For 14 crystals that contain tellurium, the Young's modulus, Debye temperature and elastic constant C13 were calculated in LAMMPS at the Stillinger-Weber level and are listed in the table.

```
crystal      structure  Young's modulus (GPa)  elastic Debye temperature (K)  C13 (GPa)
Hg3Te2Se          P3m1                     42                         145.72       32.4
Hg6Te3Se2S        P3m1                     44                         151.86       35.0
Zn2CdHg3Te6       P3m1                     46                         164.39       31.6
ZnHg2Te2S         P3m1                     47                         170.18       39.0
Zn4Hg4Te5S3       P3m1                     52                         185.79       47.7
Zn5Cd2Te7          R3m                     54                         203.41       32.6
CdHgTeS            R3m                     55                         189.96       34.4
CdHgTeS           P3m1                     55                         189.82       34.8
CdHg3TeS3         P3m1                     59                         195.08       41.8
Zn5Te4Se           R3m                     64                         231.23       41.6
Zn5HgTe3Se3       P3m1                     70                         233.86       45.4
Zn3Hg3TeS5        P3m1                     79                         250.55       61.5
Zn6Te4SeS           P3                     80                         265.76       50.7
Zn6TeSe5          P3m1                     82                         279.76       44.5
```

Crystals with a higher elastic constant C13 mostly have a higher Young's modulus as well. Zn4Hg4Te5S3 and Zn5Te4Se break the pattern. Zn4Hg4Te5S3 has the higher elastic constant C13, 47.7 GPa to 41.6 GPa, but its Young's modulus is lower, 52 GPa to 64 GPa. Averaged over the 5 crystals that contain cadmium, the elastic constant C13 is 35.0 GPa. For the rest it is 44.2 GPa.